This table contains calculated values of minimum direct gap and electron affinity for 7 films that contain tellurium. All calculations were done in CP2K 2026.2 using PBE+D4. The calculations used crystal structures relaxed with PBEsol.

<table>
<tr><th>crystal</th><th>crystal structure</th><th>film</th><th>minimum direct gap (eV)</th><th>electron affinity (eV)</th></tr>
<tr><td>AlCuTe2(110)</td><td>I-42d</td><td>6.4 Å</td><td>0.3</td><td>4.897</td></tr>
<tr><td>AlInTeC(11-20)</td><td>R3m</td><td>3.6 Å</td><td>1.2</td><td>4.030</td></tr>
<tr><td>ZnCdTe2(110)</td><td>I-42d</td><td>8.9 Å</td><td>1.7</td><td>3.177</td></tr>
<tr><td>Cd3Hg2Te5(100)</td><td>I-4m2</td><td>4.6 Å</td><td>1.8</td><td>3.334</td></tr>
<tr><td>MgZn2Te2Se(100)</td><td>Imm2</td><td>6.4 Å</td><td>2.0</td><td>3.435</td></tr>
<tr><td>ZnTe(10-10)</td><td>wurtzite</td><td>3.7 Å</td><td>2.3</td><td>3.039</td></tr>
<tr><td>Mg3Te2S(11-20)</td><td>P3m1</td><td>4.4 Å</td><td>2.7</td><td>3.259</td></tr>
</table>

The minimum direct gap and the electron affinity tend to change in opposite directions: crystals with a larger minimum direct gap mostly have a smaller electron affinity. One exception is MgZn2Te2Se(100). Its minimum direct gap is larger than that of ZnCdTe2(110) (2.0 eV against 1.7 eV), but its electron affinity, 3.435 eV, is larger than that of ZnCdTe2(110), 3.177 eV.